Using PBE in VASP, the refractive index and formation energy were calculated for 8 crystals that contain caesium, and the results are tabulated below.

| crystal | structure | long-wavelength refractive index | formation energy (eV/atom) |
|---|---|---|---|
| CsRbClF | P4mm | 1.48 | -2.27 |
| CsNaF2 | R-3m | 1.50 | -2.57 |
| CsRbICl | P4mm | 1.57 | -1.78 |
| CsK3Br4 | Im-3m | 1.69 | -1.76 |
| Cs6IClO2 | P-6m2 | 1.81 | -1.35 |
| CsRbLi4I6 | C2/m | 1.82 | -1.41 |
| CsInI2 | P-3m1 | 1.98 | -1.09 |
| Cs2InAuBr6 | I4/mmm | 2.13 | -1.17 |

As a tendency, a higher formation energy goes with a higher refractive index. For CsRbClF and CsNaF2 the order is different: CsRbClF has the higher formation energy (-2.27 eV/atom versus -2.57 eV/atom), while its refractive index (1.48) is lower than that of CsNaF2 (1.50). Splitting the table, the 4 crystals that contain iodine give a mean formation energy of -1.41 eV/atom, and the rest give -1.94 eV/atom.